Values of volume per atom, bulk modulus, transverse speed of sound and formation energy for 14 crystals that contain carbon are given below. They were computed with UPET 0.3.1 using PET-OMAD-S.

\begin{tabular}{lrrrrr}
\hline
crystal & structure & volume per atom (Å³) & bulk modulus (GPa) & transverse speed of sound (km/s) & formation energy (eV/atom) \\
\hline
TiMoCN & P3m1 & 10.004 & 283.4 & 4.699 & -0.65 \\
TaNb3C2N2 & I4/mmm & 10.735 & 304.2 & 3.979 & -0.91 \\
W6C5 & C2/m & 10.745 & 368.3 & 3.393 & 0.05 \\
HfNb2CN2 & P3m1 & 11.010 & 264.9 & 3.740 & -1.21 \\
HfTiC2 & P4/nmm & 11.181 & 237.8 & 4.238 & -0.92 \\
NbC & WC type & 11.325 & 260.6 & 3.811 & -0.25 \\
Zr5CN4 & C2/m & 11.976 & 233.2 & 4.370 & -1.80 \\
TiRuWC & P-6m2 & 12.427 & 261.8 & 2.842 & -0.38 \\
Nb2Ge3C5 & R3m & 12.841 & 176.8 & 3.627 & 0.39 \\
TiNbSiC & R3m & 13.273 & 172.3 & 3.305 & -0.70 \\
Nb2SiC & P4/mmm & 13.838 & 206.7 & 3.644 & -0.08 \\
Zr2Nb4C3 & C2/m & 14.697 & 160.2 & 2.776 & -0.57 \\
Si4Ge3SnC2 & Cm & 17.337 & 101.4 & 3.670 & 0.21 \\
GePb5C4 & P3m1 & 20.532 & 72.5 & 1.628 & 1.31 \\
\hline
\end{tabular}

Volume per atom and transverse speed of sound tend to move in opposite directions across the table. Si4Ge3SnC2 departs from the tendency relative to TiRuWC: volume per atom 17.337 Å³ against 12.427 Å³, transverse speed of sound 3.670 km/s against 2.842 km/s. Its transverse speed of sound is thus higher although its volume per atom is larger. The highest transverse speed of sound in the table is that of TiMoCN (4.699 km/s), the lowest that of GePb5C4 (1.628 km/s). These calculations do not show whether all of these crystals can be made. Some exist only on paper.